Calculations with SevenNet-0, run in SevenNet, supplied the lattice parameter c, formation energy, density and volume per atom of the 12 crystals with the wurtzite structure collected in the table below.

| crystal | c (Å) | formation energy (eV/atom) | density (g/cm³) | volume per atom (Å³) |
|---|---|---|---|---|
| MgTe | 7.568 | −0.9000 | 3.65 | 34.6 |
| GeSn | 7.171 | 0.0369 | 5.29 | 30.0 |
| GaAs | 6.684 | −0.3453 | 5.04 | 23.8 |
| CuBr | 6.648 | −0.3313 | 5.15 | 23.1 |
| BeTe | 6.596 | −0.3902 | 4.98 | 22.8 |
| SiGe | 6.586 | −0.0042 | 3.79 | 22.1 |
| GaP | 6.371 | −0.4237 | 4.01 | 20.9 |
| BeSe | 6.043 | −0.8122 | 4.17 | 17.5 |
| InN | 5.804 | 0.0418 | 6.65 | 16.1 |
| BeS | 5.632 | −1.0737 | 2.35 | 14.5 |
| SiC | 5.067 | −0.2751 | 3.17 | 10.5 |
| BeO | 4.398 | −2.7719 | 2.96 | 7.0 |

At one end of the range stands InN, whose density of 6.65 g/cm³ is the highest here. At the other end is BeS, with 2.35 g/cm³. In most cases, the crystals with the higher formation energy are also the ones with the higher density. SiC and BeSe go against the tendency: SiC has the higher formation energy of the two (−0.2751 eV/atom against −0.8122 eV/atom), while its density is lower (3.17 g/cm³ against 4.17 g/cm³). Going down the group for one element while the rest stays fixed gives an uneven path for the density: BeO 2.96 g/cm³, BeS 2.35 g/cm³, BeSe 4.17 g/cm³, BeTe 4.98 g/cm³.